**Calculated ionisation energy, band gap and electron affinity for films that contain chlorine**

This table covers 10 films that contain chlorine. It shows ionisation energy, band gap and electron affinity. Each value is an r2SCAN result from VASP. The structures were relaxed beforehand with PBEsol, a different method.

| crystal | crystal structure | film | ionisation energy (eV) | band gap (eV) | electron affinity (eV) |
|---|---|---|---|---|---|
| CsKCl2(110) | – | 9 Å, Cs at the surface | 5.1 | 4.7 | 0.4 |
| CsRbCl2(10-10) | P-3m1 | 16.0 Å | 6.6 | 5.3 | 1.3 |
| BaCl2(001) | Pnma | 4.7 Å | 8.1 | 6.4 | 1.8 |
| CaCl2(111) | – | 8 Å, Cl at the surface | 7.7 | 5.9 | 1.8 |
| BaCSNCl(010) | P2_1/m | 4.6 Å | 6.7 | 4.6 | 2.1 |
| Tl2BrCl(11-20) | R-3m | 9.1 Å | 5.7 | 3.3 | 2.4 |
| Rb2CdCl4(100) | I4/mmm | 13.0 Å | 6.5 | 3.8 | 2.7 |
| Rb2LiRhCl6(10-10) | P-3m1 | 17.9 Å | 5.6 | 2.1 | 3.5 |
| AgCl(001) | rock salt | 5.4 Å | 5.9 | 1.9 | 4.0 |
| GdCl3(0001) | P6_3/m | 6.1 Å | 7.3 | 2.8 | 4.5 |

- Of all the crystals here, GdCl3(0001) has the largest electron affinity. Its value is 4.5 eV. The smallest electron affinity is that of CsKCl2(110), 0.4 eV.
- There is a tendency here. Crystals with a larger band gap mostly show a smaller electron affinity.
- Not every crystal fits. BaCl2(001) has a larger band gap than CsKCl2(110) (6.4 eV against 4.7 eV), but a larger electron affinity (1.8 eV against 0.4 eV).